For 15 crystals of three elements, I give the band gap and effective electron mass below. These are calculated values, obtained with rSCAN as implemented in Quantum ESPRESSO. The geometries come from an earlier relaxation with r2SCAN.

| crystal | structure | band gap (eV) | electron mass (mₑ) |
|---|---|---|---|
| CaTiO3 | Imma | 2.7 | 0.78 |
| SrTiO3 | Imma | 2.4 | 0.62 |
| CaHfO3 | cubic perovskite | 4.0 | 0.50 |
| NaAgCl2 | P-3m1 | 2.1 | 0.43 |
| KAgCl2 | P-3m1 | 3.1 | 0.39 |
| RbAgCl2 | P-3m1 | 3.0 | 0.37 |
| CsAgCl2 | P-3m1 | 3.1 | 0.36 |
| Sc5BN6 | P3m1 | 1.6 | 0.33 |
| Na2PtI6 | Fm-3m | 0.5 | 0.32 |
| B2PN | P-4m2 | 0.7 | 0.31 |
| ZrCdN2 | P3m1 | 1.5 | 0.26 |
| K2PtC2 | P-3m1 | 1.0 | 0.25 |
| Zr3HfS8 | Amm2 | 1.1 | 0.23 |
| RbCdBr3 | cubic perovskite | 1.2 | 0.17 |
| CsCdBr3 | cubic perovskite | 1.1 | 0.17 |

Down the group, the effective electron mass drops step by step: NaAgCl2 0.43 mₑ, KAgCl2 0.39 mₑ, RbAgCl2 0.37 mₑ, CsAgCl2 0.36 mₑ. The effective electron mass and the band gap tend to rise together in this table.

I note an exception in Na2PtI6 and RbCdBr3. The effective electron mass is 0.32 mₑ for Na2PtI6 and 0.17 mₑ for RbCdBr3, and the band gap is 0.5 eV and 1.2 eV, so the band gap of Na2PtI6 is smaller. Mean effective electron mass: 0.63 mₑ for the 3 crystals that contain oxygen, 0.30 mₑ for all others.